## A data brief on crystals of space group P-3m1 that contain nitrogen: Debye temperature, density, bulk modulus and lattice parameter a

The table below gives the Debye temperature, density, bulk modulus and lattice parameter a of 13 crystals of space group P-3m1 that contain nitrogen, calculated with PET-MAD-S 1.6 in UPET.

| crystal | elastic Debye temperature (K) | density (g/cm³) | bulk modulus (GPa) | a (Å) |
|---|---|---|---|---|
| Ti3WN4 | 730 | 8.068 | 285 | 2.897 |
| Ti3Mo3C2N4 | 760 | 6.942 | 280 | 2.935 |
| Nb3Mo3C2N4 | 656 | 8.355 | 279 | 2.951 |
| HfMoN2 | 540 | 11.335 | 265 | 3.020 |
| AlGa2N3 | 805 | 6.428 | 255 | 2.938 |
| Ti6CN5 | 852 | 5.286 | 252 | 3.010 |
| Ti3CN2 | 872 | 5.192 | 252 | 3.020 |
| ZrHfVN3 | 575 | 9.262 | 235 | 3.172 |
| Hf6CN5 | 467 | 13.540 | 226 | 3.217 |
| Sc2AlN3 | 935 | 4.287 | 214 | 3.075 |
| Zr6CN5 | 636 | 7.068 | 212 | 3.266 |
| Ti4AlInN2 | 600 | 5.441 | 138 | 3.050 |
| Zr4Al2CN | 540 | 5.469 | 124 | 3.298 |

Crystals with a larger lattice parameter a tend to have a lower bulk modulus. Compare Hf6CN5 with Ti4AlInN2: the lattice parameter a is 3.217 Å for Hf6CN5 and 3.050 Å for Ti4AlInN2, so Hf6CN5 has the larger lattice parameter a. Its bulk modulus, however, is higher, 226 GPa against 138 GPa. Whether every crystal here can be made is beyond what these calculations show. Some of them exist only on paper.